This table brings together 14 crystals of space group P3m1 that contain oxygen and their densities. The numbers come from PBE calculations run in VASP 6.6.1. Keep in mind that the mean atomic mass column is taken from the formula, not from the calculations.

```
crystal     mean atomic mass (u)  density (g/cm³)
Mg2SO                      24.17              2.3
Be2CdO3                    29.74              5.1
MgZnO2                     30.42              4.1
Zn2BeO3                    31.29              4.9
Mg3Zn2O3                   31.46              4.5
HfSi3O8                    32.56              2.7
MgZn2O3                    33.84              4.6
Zn2Ga2O3                   45.46              5.1
Mg3CdSe2O2                 46.91              4.9
Zn4BeO                     47.76              5.6
Zn2O                       48.92              5.8
Cd3SO2                     66.88              5.6
Cd2TeO                     92.10              6.0
W2O                       127.89             14.3
```

No crystal here goes above the density of W2O, which is 14.3 g/cm³, or below that of Mg2SO, which is 2.3 g/cm³. As a rule of thumb, the density tends to be higher where the mean atomic mass is higher. There are exceptions. Not every crystal fits, though. HfSi3O8 has a higher mean atomic mass than Be2CdO3 (32.56 u against 29.74 u), yet a lower density (2.7 g/cm³ against 5.1 g/cm³). For HfSi3O8, the volume per atom is 20.04 Å³, while for Be2CdO3 it is 9.70 Å³. That difference explains why HfSi3O8 is less dense than Be2CdO3 despite its heavier atoms, since density is the mean atomic mass divided by the volume per atom.